### Calculated change in volume per atom and distance to the site's neighbours for point defects in crystals that contain molybdenum

I ran LDA calculations in Quantum ESPRESSO 7.5 for 11 point defects in crystals that contain molybdenum and collected their change in volume per atom and distance to the site's neighbours in the table below.

```json
[
  {"crystal": "Cu2Ru3Mo", "crystal structure": "P-6m2", "defect": "16.7% Au", "change in volume (%)": 2.2, "mean distance to neighbours (Å)": 2.74},
  {"crystal": "TaWMo3P5", "crystal structure": "P3m1", "defect": "As-doped, cell of 40 atoms", "change in volume (%)": 0.6, "mean distance to neighbours (Å)": 2.52},
  {"crystal": "Mo", "crystal structure": "bcc", "defect": "Hf-doped, cell of 32 atoms", "change in volume (%)": 0.8, "mean distance to neighbours (Å)": 2.74},
  {"crystal": "Re3MoO12", "crystal structure": "Cmmm", "defect": "8.33% H", "change in volume (%)": -0.1, "mean distance to neighbours (Å)": 1.87},
  {"crystal": "WMoSeS3", "crystal structure": "P3m1", "defect": "16.7% P", "change in volume (%)": -0.9, "mean distance to neighbours (Å)": 2.41},
  {"crystal": "MoB2", "crystal structure": "P6_3/mmc", "defect": "12.5% C", "change in volume (%)": -1.3, "mean distance to neighbours (Å)": 1.69},
  {"crystal": "KMo3S3", "crystal structure": "P6_3/m", "defect": "16.7% W", "change in volume (%)": 0.2, "mean distance to neighbours (Å)": 2.59},
  {"crystal": "Mo4Se5S3", "crystal structure": "Pm", "defect": "20% As", "change in volume (%)": -1.9, "mean distance to neighbours (Å)": 2.53},
  {"crystal": "MoN", "crystal structure": "WC type", "defect": "25% W", "change in volume (%)": 0.5, "mean distance to neighbours (Å)": 2.15},
  {"crystal": "MoSe2", "crystal structure": "P6_3/mmc", "defect": "25% Au", "change in volume (%)": 2.8, "mean distance to neighbours (Å)": 2.74},
  {"crystal": "WMoSe4", "crystal structure": "P-6m2", "defect": "Ta-doped, cell of 24 atoms", "change in volume (%)": 0.2, "mean distance to neighbours (Å)": 2.53}
]
```

I see a tendency for the change in volume per atom to follow the distance to the site's neighbours: where the distance to the site's neighbours is larger, the change in volume per atom is mostly larger too. I find that Mo4Se5S3 with 20% As and MoN with 25% W break the tendency. Mo4Se5S3 with 20% As has the larger distance to the site's neighbours (2.53 Å to 2.15 Å), while its change in volume per atom, -1.9 %, is smaller than that of MoN with 25% W, 0.5 %. KMo3S3 with 16.7% W and As-doped TaWMo3P5 are a second exception: KMo3S3 with 16.7% W has the larger distance to the site's neighbours (2.59 Å against 2.52 Å), yet its change in volume per atom of 0.2 % is smaller than the 0.6 % of As-doped TaWMo3P5. The change in volume per atom ranges from -1.9 % for Mo4Se5S3 with 20% As to 2.8 % for MoSe2 with 25% Au. Taking only the 3 crystals that contain sulfur, I get a mean change in volume per atom of -0.9 %, compared with 0.7 % for all other entries.